## Minimum optical phonon frequency and maximum zone-centre phonon frequency without LO shift of crystals that contain titanium

SevenNet calculations with SevenNet-0 give the minimum optical phonon frequency and maximum zone-centre phonon frequency without LO shift of the 12 crystals that contain titanium listed here.

```
crystal     structure  min. optical phonon at Γ (cm⁻¹)  max. phonon at Γ, no LO shift (cm⁻¹)
TiWB3            Cmcm                            52.67                                 708.4
TiNbSi4          F222                           144.67                                 336.4
HfTi2VO8         Cmm2                          -119.25                                 761.3
Ti3TaO8          C222                            91.13                                 730.0
ZrHfTiN3         Imm2                           117.28                                 481.8
TiAl2BiO6          R3                           122.61                                 676.0
Y2TiAlO6        Fm-3m                          -277.39                                 809.7
ZrTiPb2O6       Fm-3m                          -147.50                                 787.1
K2TiWO6        P4/mmm                          -320.67                                 785.9
TiCo2RuSi4       R-3m                           123.69                                 390.1
TiO2           rutile                           -85.55                                 743.1
YTi2AuO6       Pmn2_1                          -125.76                                 659.0
```

Where the maximum zone-centre phonon frequency without LO shift is higher, the minimum optical phonon frequency is usually lower. Ti3TaO8 and YTi2AuO6 run against this trend. The maximum zone-centre phonon frequency without LO shift of Ti3TaO8 is higher (730.0 cm⁻¹ against 659.0 cm⁻¹), but its minimum optical phonon frequency is higher (91.13 cm⁻¹ against -125.76 cm⁻¹). The minimum optical phonon frequency is highest for TiNbSi4, at 144.67 cm⁻¹, and lowest for K2TiWO6, at -320.67 cm⁻¹.

Phonon frequencies listed as negative are imaginary, so the structure in this form is not dynamically stable.